This table collects 14 crystals that contain tin. Their band gaps were calculated with VASP 6.6.1 at the HSE03 level. We started from structures that had been relaxed with PBE. Mean atomic masses are taken from the formulas and are not part of the calculated output.

```
crystal        structure  mean atomic mass (u)  band gap (eV)
SrSn2PbO6         P4/mmm                 62.82          2.407
MgV2SnO8            Amm2                 31.07          1.919
Sn2TeSe             R-3m                111.00          0.000
Zn2GeSnN4             Pc                 47.27          1.681
Pd3Sn         Cu3Au type                109.49          0.000
BeSnAs2              R3m                 69.39          0.480
GeSn5N8               Pm                 55.59          1.089
Hf2SiSnO8          I-4m2                 52.65          4.825
GeSnS2                Cm                 63.86          0.355
Ge3SnSe2S2          Imm2                 69.83          0.734
ScAuSn      half-Heusler                120.21          0.177
SnPbSeS              R3m                109.24          0.322
BaSnO2              P4mm                 72.01          1.412
Hf2TiSnO8          P-42m                 54.30          4.525
```

Of the crystals in the table, 5 contain oxygen. Their mean band gap is 3.018 eV, while the rest average 0.538 eV. As a rule of thumb for this set, the larger the band gap, the lower the mean atomic mass, with some exceptions. One exception is BaSnO2. Its band gap is larger than that of GeSnS2 (1.412 eV against 0.355 eV), yet its mean atomic mass is higher (72.01 u against 63.86 u).